## Results for tellurium vacancies in crystals that contain tellurium: defect formation energy, outward shift of the neighbours, maximum gap near the Fermi level and maximum shift of a host atom

Scope: 12 tellurium vacancies in crystals that contain tellurium. Quantities: defect formation energy, outward shift of the neighbours, maximum gap near the Fermi level and maximum shift of a host atom. Method: PBE, run in GPAW.

```json
[
  {"crystal": "KNaTe", "crystal structure": "Pnma", "defect": "Te vacancy, cell of 23 atoms", "defect formation energy (eV)": 3.7, "mean outward shift of neighbours (Å)": -0.011, "max. gap near the Fermi level (eV)": 1.105, "max. shift of a host atom (Å)": 0.1},
  {"crystal": "Zn2TeSe", "crystal structure": "P3m1", "defect": "Te vacancy (site 2 of 3), cell of 35 atoms", "defect formation energy (eV)": 2.8, "mean outward shift of neighbours (Å)": -0.133, "max. gap near the Fermi level (eV)": 0.693, "max. shift of a host atom (Å)": 0.8},
  {"crystal": "Ge7Te4SeS2", "crystal structure": "Cm", "defect": "Te vacancy (site 4 of 4), cell of 41 atoms", "defect formation energy (eV)": 2.2, "mean outward shift of neighbours (Å)": -0.189, "max. gap near the Fermi level (eV)": 0.344, "max. shift of a host atom (Å)": 1.0},
  {"crystal": "Sb4Te5Se", "crystal structure": "–", "defect": "Te vacancy (site 2 of 3), sheet, cell of 19 atoms", "defect formation energy (eV)": 1.2, "mean outward shift of neighbours (Å)": -0.063, "max. gap near the Fermi level (eV)": 0.319, "max. shift of a host atom (Å)": 0.2},
  {"crystal": "MgCd3Te4", "crystal structure": "P3m1", "defect": "Te vacancy (site 1 of 4), cell of 31 atoms", "defect formation energy (eV)": 2.6, "mean outward shift of neighbours (Å)": 0.083, "max. gap near the Fermi level (eV)": 1.058, "max. shift of a host atom (Å)": 1.4},
  {"crystal": "Ga2TeSe", "crystal structure": "–", "defect": "Te vacancy (site 3 of 3), sheet, cell of 35 atoms", "defect formation energy (eV)": 2.1, "mean outward shift of neighbours (Å)": -0.151, "max. gap near the Fermi level (eV)": 1.152, "max. shift of a host atom (Å)": 0.6},
  {"crystal": "MoTe2", "crystal structure": "–", "defect": "Te vacancy, sheet, cell of 35 atoms", "defect formation energy (eV)": 2.4, "mean outward shift of neighbours (Å)": -0.060, "max. gap near the Fermi level (eV)": 0.817, "max. shift of a host atom (Å)": 0.2},
  {"crystal": "Rb2TeCl6", "crystal structure": "Fm-3m", "defect": "Te vacancy, cell of 35 atoms", "defect formation energy (eV)": 6.6, "mean outward shift of neighbours (Å)": 0.411, "max. gap near the Fermi level (eV)": 2.660, "max. shift of a host atom (Å)": 1.1},
  {"crystal": "ZnTe", "crystal structure": "Imm2", "defect": "Te vacancy, −3% biaxial strain in the (110) plane, cell of 31 atoms", "defect formation energy (eV)": 2.7, "mean outward shift of neighbours (Å)": -0.146, "max. gap near the Fermi level (eV)": 1.542, "max. shift of a host atom (Å)": 0.9},
  {"crystal": "Pt2TeSe3", "crystal structure": "–", "defect": "Te vacancy, sheet, cell of 23 atoms", "defect formation energy (eV)": 1.7, "mean outward shift of neighbours (Å)": -0.076, "max. gap near the Fermi level (eV)": 0.216, "max. shift of a host atom (Å)": 0.3},
  {"crystal": "GeBiSbTe4", "crystal structure": "–", "defect": "Te vacancy (next to 3 Bi), sheet, cell of 27 atoms", "defect formation energy (eV)": 1.3, "mean outward shift of neighbours (Å)": -0.094, "max. gap near the Fermi level (eV)": 0.440, "max. shift of a host atom (Å)": 0.2},
  {"crystal": "Ga7Te10", "crystal structure": "R32", "defect": "Te vacancy (site 3 of 5), cell of 33 atoms", "defect formation energy (eV)": 1.5, "mean outward shift of neighbours (Å)": -0.424, "max. gap near the Fermi level (eV)": 0.573, "max. shift of a host atom (Å)": 0.6}
]
```

The maximum gap near the Fermi level ranges from 0.216 eV for the Te vacancy in Pt2TeSe3 to 2.660 eV for the Te vacancy in Rb2TeCl6. As a rule, the defect formation energy is higher for the crystals whose maximum gap near the Fermi level is larger. One exception is the Te vacancy in Ga2TeSe against the Te vacancy in Zn2TeSe: the Te vacancy in Ga2TeSe has the larger maximum gap near the Fermi level (1.152 eV against 0.693 eV), yet its defect formation energy is lower (2.1 eV against 2.8 eV). The comparison of the Te vacancy in ZnTe with the Te vacancy in KNaTe gives another exception. The values of maximum gap near the Fermi level are 1.542 eV for the Te vacancy in ZnTe and 1.105 eV for the Te vacancy in KNaTe, and those of defect formation energy are 2.7 eV and 3.7 eV. The maximum gap near the Fermi level of the Te vacancy in ZnTe is thus larger, while its defect formation energy is lower. Averaged over the 5 crystals that contain selenium, the maximum gap near the Fermi level is 0.545 eV. Over the remaining crystals it is 1.171 eV. All defects are neutral, and defect energies refer to atoms exchanged with the pure elements.